We calculated density and mean nearest-neighbour distance for 12 crystals of space group C2/m with PET-OMat-S in UPET, and the results are collected in the table below. Unlike the other columns, mean atomic mass follows from the chemical formula alone.

```
crystal	density (g/cm³)	mean atomic mass (u)	mean nearest-neighbour distance (Å)
KCrF3	3.2	30	2.18
Na2FeCoF6	3.7	27	2.13
Ge3SnS4	4.5	58	2.63
Sc2Al2InN5	5.1	33	2.13
Sc2Ge3Te3Se3	5.3	84	2.78
PtSn3Se4S4	5.4	83	2.54
Pb3TeSe2	7.9	151	3.13
Co6Pd	9.4	66	2.45
W3MoSi6Ge2	9.5	80	2.63
WMo7N8	9.9	60	2.17
Cu3Ir	12.5	96	2.59
HfTa3C4	13.9	96	2.25
```

The highest density in the table belongs to HfTa3C4, at 13.9 g/cm³, and the lowest to KCrF3, at 3.2 g/cm³. In most cases a higher mean atomic mass goes along with a higher density. Sc2Ge3Te3Se3 goes against this: its mean atomic mass is higher than that of WMo7N8 (84 u against 60 u), yet its density is lower (5.3 g/cm³ against 9.9 g/cm³). The lower density of Sc2Ge3Te3Se3 comes entirely from the space its atoms take up. Its volume per atom is 26.284 Å³, against 10.108 Å³ for WMo7N8, which more than cancels the heavier atoms.